### Table of point defects in crystals that contain nitrogen with maximum gap near the Fermi level and maximum atomic spin moment

The table lists maximum gap near the Fermi level and maximum atomic spin moment for 7 point defects in crystals that contain nitrogen. We compute all values with r2SCANh in VASP 6.6.1. The structures come from an earlier relaxation with PBE, a different method from the one used here.

```
crystal   crystal structure                                      defect  max. gap near the Fermi level (eV)  max. spin moment of an atom (μB)
Si3Ge3N8                 R3                Ge vacancy, cell of 27 atoms                               1.837                             0.590
GaIn3N4                P3m1  In vacancy (site 2 of 3), cell of 31 atoms                               0.875                             0.579
AlB5N6                 P31m   B vacancy (site 2 of 2), cell of 35 atoms                               4.104                             0.542
ScAlN2                P-4m2                Sc vacancy, cell of 31 atoms                               1.326                             0.481
Zr3N4                 Fd-3m  Zr vacancy (6-fold site), cell of 27 atoms                               0.639                             0.316
MgSiN2               Pna2_1                                     12.5% O                               2.153                             0.240
Al2GaN3                P3m1                   S-doped, cell of 48 atoms                               2.414                             0.054
```

Comparing the maximum gap near the Fermi level with the maximum atomic spin moment across the table reveals no clear pattern. The maximum gap near the Fermi level is largest for the B vacancy in AlB5N6 (4.104 eV) and smallest for the Zr vacancy in Zr3N4 (0.639 eV). Among these crystals, 3 contain aluminium. Their maximum gap near the Fermi level averages 2.615 eV, while the rest average 1.376 eV.